The table lists volume per atom, density of states near the Fermi level and lattice parameter c for 8 crystals of space group C222, calculated with PBEsol in SIESTA.

```json
[
  {"crystal": "AuBi8Sb", "volume per atom (Å³)": 31.242, "DOS within 0.2 eV of the Fermi level (states/eV per atom)": 0.56, "c (Å)": 6.99},
  {"crystal": "In8CdAu", "volume per atom (Å³)": 25.372, "DOS within 0.2 eV of the Fermi level (states/eV per atom)": 0.45, "c (Å)": 6.38},
  {"crystal": "GaInSb2", "volume per atom (Å³)": 25.307, "DOS within 0.2 eV of the Fermi level (states/eV per atom)": 0.38, "c (Å)": 8.03},
  {"crystal": "InAlSb2", "volume per atom (Å³)": 25.244, "DOS within 0.2 eV of the Fermi level (states/eV per atom)": 0.37, "c (Å)": 8.10},
  {"crystal": "In8CdPt", "volume per atom (Å³)": 24.827, "DOS within 0.2 eV of the Fermi level (states/eV per atom)": 0.44, "c (Å)": 6.47},
  {"crystal": "In8CdPd", "volume per atom (Å³)": 24.779, "DOS within 0.2 eV of the Fermi level (states/eV per atom)": 0.44, "c (Å)": 6.49},
  {"crystal": "In8CdNi", "volume per atom (Å³)": 23.963, "DOS within 0.2 eV of the Fermi level (states/eV per atom)": 0.44, "c (Å)": 6.46},
  {"crystal": "In2SbP", "volume per atom (Å³)": 23.916, "DOS within 0.2 eV of the Fermi level (states/eV per atom)": 0.42, "c (Å)": 7.83}
]
```

Of all entries, AuBi8Sb has the highest density of states near the Fermi level and InAlSb2 the lowest density of states near the Fermi level, at 0.56 states/eV per atom and 0.37 states/eV per atom. On the whole, the density of states near the Fermi level is lower where the lattice parameter c is larger. AuBi8Sb is an exception: its lattice parameter c is larger than that of In8CdNi (6.99 Å against 6.46 Å), yet its density of states near the Fermi level is higher (0.56 states/eV per atom against 0.44 states/eV per atom).